### Calculated density and band gap of crystals that contain selenium

The values below are calculated with r2SCAN in the unnamed plane-wave code and cover the density and band gap of 14 crystals that contain selenium. Unlike the other columns, the mean atomic mass comes directly from the formula rather than from the calculations.

```
crystal         structure  density (g/cm³)  mean atomic mass (u)  band gap (eV)
Na3HSe              Pm-3m              2.7                 29.79           3.58
AlSe2              P6/mmm              4.8                 61.64           0.00
Ca2TeSe            P4/mmm              4.0                 71.68           2.15
Ga3Se              I4/mmm              5.9                 72.03           0.00
ZnSe          zinc blende              5.3                 72.18           1.87
GeSe            rock salt              5.7                 75.80           0.01
YCuSe3   cubic perovskite              5.9                 77.87           0.00
YSe2                 Immm              5.3                 82.28           0.54
YSe             rock salt              5.8                 83.94           0.00
SnSe2            P4_2/mnm              5.5                 92.22           0.00
Cd2TeSe             P-4m2              5.6                107.85           0.92
WSe             CsCl type             12.4                131.41           0.00
TlBiSe2              R-3m              7.9                142.83           0.44
PbSe            rock salt              8.1                143.09           0.67
```

In most cases, the crystal with the higher mean atomic mass also has the higher density. Compared with Ga3Se, SnSe2 has a higher mean atomic mass (92.22 u against 72.03 u) but a lower density (5.5 g/cm³ against 5.9 g/cm³), contrary to the trend. SnSe2 is less dense than Ga3Se despite its heavier atoms. The reason lies in the volume per atom, 27.8 Å³ for SnSe2 against 20.3 Å³ for Ga3Se, which more than offsets the extra mass because density equals mean atomic mass over volume per atom. With 12.4 g/cm³, WSe tops the table in density, and Na3HSe comes last with 2.7 g/cm³.